For 17 crystals of two elements the table gives formation energy and density. The numbers were calculated with AM05, run in SIESTA 5.4.2. Unlike the other columns, the mean atomic mass is fixed by the formula rather than calculated.

| crystal | structure | mean atomic mass (u) | formation energy (eV/atom) | density (g/cm³) |
|---|---|---|---|---|
| AuPt3 | Cu3Au type | 195.6 | 0.07 | 21.0 |
| WN | WC type | 98.9 | -0.39 | 16.3 |
| Pt2Si | P-62m | 139.4 | -0.70 | 16.2 |
| AgAu | R-3m | 152.4 | -0.04 | 15.1 |
| TaCu | Cmcm | 122.2 | 0.11 | 14.0 |
| AgRu | R-3m | 104.5 | 0.56 | 11.7 |
| NiRu | P4/mmm | 79.9 | 0.17 | 11.2 |
| Ni3Mo | Pmmn | 68.0 | -0.13 | 10.0 |
| TiMo7 | P2/m | 89.9 | -0.08 | 9.7 |
| MgPd3 | Cu3Au type | 85.9 | -0.44 | 9.6 |
| InCu2 | I4/mmm | 80.6 | 0.05 | 9.3 |
| Lu2Zn17 | R-3m | 76.9 | -0.24 | 8.9 |
| Ga4Pb | P4/nbm | 97.2 | 0.07 | 7.4 |
| Li2Sn5 | P4/mbm | 86.8 | -0.23 | 6.2 |
| VH | rock salt | 26.0 | -0.27 | 5.8 |
| TiO2 | P4_2/nmc | 26.6 | -3.04 | 4.5 |
| Na3N | P6/mmm | 20.7 | 0.20 | 1.7 |

Looking at density, the range runs from 1.7 g/cm³ for Na3N up to 21.0 g/cm³ for AuPt3. A higher mean atomic mass usually comes with a higher density here, with some exceptions. The trend fails for Ga4Pb and NiRu. Ga4Pb leads in mean atomic mass, 97.2 u to 79.9 u, and yet its density of 7.4 g/cm³ is lower than the 11.2 g/cm³ of NiRu. Take the ratio that defines density, mean atomic mass over volume per atom. Ga4Pb has the heavier atoms, but its volume per atom is 21.8 Å³, against 11.9 Å³ for NiRu. That is why Ga4Pb comes out as the less dense crystal. Compare Li2Sn5 with Ni3Mo as well. The mean atomic mass is higher for Li2Sn5, 86.8 u against 68.0 u, yet the density of Li2Sn5 is lower: 6.2 g/cm³ against 10.0 g/cm³ for Ni3Mo. Li2Sn5 is less dense than Ni3Mo despite its heavier atoms because they take up more room, 23.3 Å³ per atom against 11.3 Å³. Density is mean atomic mass divided by volume per atom, so the larger volume explains it. Same mean atomic mass roughly, 98.9 u for WN and 97.2 u for Ga4Pb, but a clear gap in density, 16.3 g/cm³ against 7.4 g/cm³.